## Data on nickel-doped crystals: change in volume per atom, substitution energy and distance to the site's neighbours

For 11 nickel-doped crystals, the change in volume per atom, substitution energy and distance to the site's neighbours given here were obtained from PET-OMat-S calculations carried out with UPET 0.3.1.

```
crystal     crystal structure                      defect  change in volume (%)  substitution energy (eV)  mean distance to neighbours (Å)
MnAl12                   Im-3  Ni-doped, cell of 26 atoms                -2.209                      -0.5                           2.7058
ScAl                CsCl type  Ni-doped, cell of 32 atoms                -1.992                       0.6                           2.6772
GaInPt           half-Heusler  Ni-doped, cell of 24 atoms                -1.537                       1.0                           2.6284
Pd2Si                   P-62m  Ni-doped, cell of 27 atoms                -1.243                       0.3                           2.3538
Au                        hcp  Ni-doped, cell of 36 atoms                -1.034                       0.3                           2.8746
Pd                        fcc  Ni-doped, cell of 27 atoms                -0.975                       0.1                           2.7492
Al6Cu2Ru                P-3m1  Ni-doped, cell of 36 atoms                -0.427                      -0.8                           2.4572
Cu3AsS4                Pmn2_1  Ni-doped, cell of 32 atoms                -0.405                       0.2                           2.2056
Ta2Si                  I4/mcm  Ni-doped, cell of 24 atoms                -0.332                       0.8                           2.5995
CuAu                   P4/mmm  Ni-doped, cell of 32 atoms                -0.280                       0.3                           2.7605
Co2PdPtSi4                 Pm  Ni-doped, cell of 32 atoms                 0.132                       0.2                           2.5431
```

Of all the crystals in the table, Ni-doped Co2PdPtSi4 shows the largest change in volume per atom (0.132 %) and Ni-doped MnAl12 the smallest (-2.209 %). The change in volume per atom and the distance to the site's neighbours show no clear relation to each other in this table. Averaged over the 3 entries that contain aluminium, the change in volume per atom is -1.543 %, compared with -0.709 % for the rest.

All defects considered here are neutral, with energies given for atoms exchanged with the pure elements.